**Crystals of space group R3: minimum optical phonon frequency, shear modulus, mean nearest-neighbour distance and bulk modulus**

Table 1 lists the minimum optical phonon frequency, shear modulus, mean nearest-neighbour distance and bulk modulus of 10 crystals of space group R3, calculated at the PET-MAD-S 1.6+D3(BJ) level with UPET.

```
crystal     min. optical phonon at Γ (cm⁻¹)  shear modulus (GPa)  mean nearest-neighbour distance (Å)  bulk modulus (GPa)
Ru4Si3Ge                             128.95                   74                                 2.39              166.31
Si3Ge3N8                             176.42                  133                                 1.76              247.06
ScSbI6                                41.20                    8                                 2.91               11.75
InSbI6                                43.15                    9                                 2.94               12.95
Sn3Se4S2                              64.28                   20                                 2.64               37.57
Li2VBiO6                             168.08                   62                                 1.88              114.92
Hg3SeS2                               18.45                   12                                 2.57               53.23
Ru4Ge3Pb                              91.56                   67                                 2.48              148.05
NaLiZrMoO6                           130.09                   51                                 1.96               94.57
NaLiHfMoO6                           127.42                   58                                 1.96               99.09
```

A larger mean nearest-neighbour distance mostly goes together with a lower minimum optical phonon frequency. One departure from this trend involves InSbI6 and Hg3SeS2: although the mean nearest-neighbour distance of InSbI6 is larger (2.94 Å versus 2.57 Å), its minimum optical phonon frequency, 43.15 cm⁻¹, is higher than that of Hg3SeS2, 18.45 cm⁻¹. Among the crystals listed, the highest minimum optical phonon frequency is found for Si3Ge3N8, at 176.42 cm⁻¹, while Hg3SeS2 has the lowest, at 18.45 cm⁻¹.